### Table of formation energy and minimum direct gap for crystals of three elements

This table covers 13 crystals of three elements. For each of them it gives the formation energy and minimum direct gap. The values come from PBE calculations run in the unnamed plane-wave code.

| crystal | formation energy (eV/atom) | minimum direct gap (eV) |
|---|---|---|
| YTaO4 (C2/c) | -3.257 | 4.3 |
| ScTaO4 (P2/c) | -3.186 | 4.1 |
| ZrTi3O8 (P2/m) | -3.077 | 2.0 |
| CaSnO3 (R-3) | -2.240 | 3.2 |
| SrPbCl4 (R-3m) | -1.873 | 4.1 |
| Mg2BrCl3 (P-6m2) | -1.623 | 2.8 |
| AgReO4 (I4_1/a) | -1.293 | 2.5 |
| SnSe2O6 (P2_1/c) | -1.031 | 3.3 |
| Sc3V3N8 (P-6) | -1.026 | 1.1 |
| HfSi2N4 (Pm) | -0.999 | 2.5 |
| MgZn3S4 (R-3m) | -0.730 | 0.5 |
| SiGe5N8 (Pm) | -0.166 | 2.2 |
| InAu7O4 (C2/m) | -0.022 | 0.6 |

In most pairs of crystals, the one with the larger minimum direct gap has the lower formation energy. An exception appears with SnSe2O6 and ZrTi3O8. With 3.3 eV, SnSe2O6 has the larger minimum direct gap, while ZrTi3O8 has 2.0 eV. The formation energy of SnSe2O6, -1.031 eV/atom, is higher than the -3.077 eV/atom of ZrTi3O8. InAu7O4 has the highest formation energy of the table, -0.022 eV/atom. YTaO4 has the lowest, -3.257 eV/atom.